Crystals of space group R-3c with their calculated minimum direct gaps

Listed are 16 crystals of space group R-3c and their minimum direct gaps. The calculations used PBEsol and were carried out in FLEUR MaX-R8.1. Before these calculations, the structures had been relaxed with PBE. Unlike the other columns, the mean atomic mass needs no calculation. The formula fixes it.

| crystal | minimum direct gap (eV) | mean atomic mass (u) |
|---|---|---|
| InF3 | 3.885 | 43 |
| LaAlO3 | 3.993 | 43 |
| RhF3 | 0.840 | 40 |
| LiNbO3 | 2.585 | 30 |
| ScInO3 | 1.820 | 42 |
| AlInO3 | 1.925 | 38 |
| AlH3 | 2.113 | 8 |
| CdSiO3 | 2.314 | 38 |
| Ca4PdO6 | 1.757 | 33 |
| AlF3 | 7.439 | 21 |
| Cs6I4O | 1.855 | 120 |
| Y2O3 | 4.485 | 45 |
| Mg4PdO6 | 1.932 | 27 |
| NaSr3BiO6 | 1.909 | 54 |
| Cs6Cl4O | 1.975 | 87 |
| GaF3 | 4.576 | 32 |

The mean atomic mass and the minimum direct gap show no clear relation in this table. Taken as a group, the 4 crystals that contain fluorine have a mean minimum direct gap of 4.185 eV. The remaining crystals have a mean of 2.389 eV.